Listed below are the refractive index, effective electron mass and effective hole mass of 14 crystals that contain silicon, as calculated with r2SCAN+D3(BJ) in the unnamed plane-wave code.

| crystal | long-wavelength refractive index | electron mass (mₑ) | hole mass (mₑ) |
|---|---|---|---|
| Si3CO8 (C2/m) | 1.98 | 0.780 | 1.490 |
| Th2SiGeO8 (I-4m2) | 1.90 | 0.744 | 1.414 |
| SiC3N4 (Pm) | 2.31 | 0.726 | 0.702 |
| SiCN2 (Pmn2_1) | 2.26 | 0.593 | 0.583 |
| Si3CN4 (Pm) | 2.28 | 0.522 | 0.613 |
| Si3GeO8 (C2/m) | 1.85 | 0.474 | 1.258 |
| GeSiC2 (P-6m2) | 2.77 | 0.464 | 0.540 |
| Si7SnC8 (P3m1) | 2.63 | 0.386 | 0.610 |
| HfSiS4 (I4_1/amd) | 2.75 | 0.372 | 0.956 |
| Ca2SiGeN4 (I-4) | 2.22 | 0.369 | 1.053 |
| Si3SnO8 (Immm) | 1.86 | 0.368 | 1.340 |
| SnSiO4 (Cmmm) | 1.93 | 0.302 | 1.366 |
| ZnAg2SiS4 (Pmn2_1) | 2.42 | 0.231 | 1.006 |
| Cd2SiGeN4 (I-4) | 2.38 | 0.228 | 1.086 |

Across the table, a lower refractive index is mostly found in crystals whose effective hole mass is larger. One exception is Si3CO8: its effective hole mass is larger than that of Si3GeO8 (1.490 mₑ against 1.258 mₑ), yet its refractive index is higher, at 1.98 against 1.85. For the crystals that contain oxygen, 5 in number, the mean refractive index is 1.90. The rest come to 2.45. At the top end of the refractive index range stands GeSiC2 with 2.77. The bottom end is Si3GeO8 with 1.85.